### Survey of Poisson's ratio and lattice parameter c in crystals of space group I-42m that contain tellurium

Listed below are 12 crystals of space group I-42m that contain tellurium with their Poisson's ratio and lattice parameter c. All values were computed with MACE-MPA-0 using MACE 0.3.16.

| crystal | Poisson's ratio | c (Å) |
|---|---|---|
| Cu3BiTe4 | 0.410 | 12.427 |
| AlCu2AgTe4 | 0.384 | 12.090 |
| NaMn2InTe4 | 0.384 | 12.748 |
| AlNi2AgTe4 | 0.358 | 11.749 |
| Mg2AlCuTe4 | 0.338 | 12.581 |
| Mn2InCuTe4 | 0.338 | 12.742 |
| Mg2GaCuTe4 | 0.329 | 12.642 |
| Mg2ZnHgTe4 | 0.327 | 12.892 |
| Al2CuAgTe4 | 0.326 | 12.601 |
| Zn2GaAgTe4 | 0.317 | 12.363 |
| Al4GeSb2Te | 0.302 | 12.241 |
| Zn2AlCuTe4 | 0.302 | 12.233 |

Within this set, the lattice parameter c does not follow the Poisson's ratio in any recognizable way. For the 3 entries that contain zinc, the mean Poisson's ratio comes to 0.315. For the rest it is 0.352.